### Calculated densities of states near the Fermi level of crystals that contain tantalum

Calculations with RPBE in GPAW give the densities of states near the Fermi level of the 9 crystals that contain tantalum shown in the table. Mean atomic masses derive from the formulas, not from the calculations.

| crystal | structure | DOS within 0.2 eV of the Fermi level (states/eV per atom) | mean atomic mass (u) |
|---|---|---|---|
| HfTa3C4 | Pm-3m | 0.29 | 96 |
| TaGe | zinc blende | 0.85 | 127 |
| TaGe | P6_3/mmc | 0.86 | 127 |
| ZrTa2C3 | I4/mmm | 0.31 | 82 |
| TaWSi4 | P4/mmm | 0.22 | 80 |
| TaAl3 | I4/mmm | 0.17 | 65 |
| TaC | rock salt | 0.33 | 96 |
| TaRu | CsCl type | 1.58 | 141 |
| TiTaNbC3 | I4mm | 0.34 | 60 |

In most cases the mean atomic mass is higher where the density of states near the Fermi level is higher. TiTaNbC3 departs from this: its density of states near the Fermi level is higher than that of HfTa3C4 (0.34 states/eV per atom against 0.29 states/eV per atom), yet its mean atomic mass is lower (60 u against 96 u). Averaged over the 4 crystals that contain carbon, the density of states near the Fermi level is 0.32 states/eV per atom, compared with 0.74 states/eV per atom for the rest. TaRu has the highest density of states near the Fermi level in the table, at 1.58 states/eV per atom, and TaAl3 the lowest, at 0.17 states/eV per atom.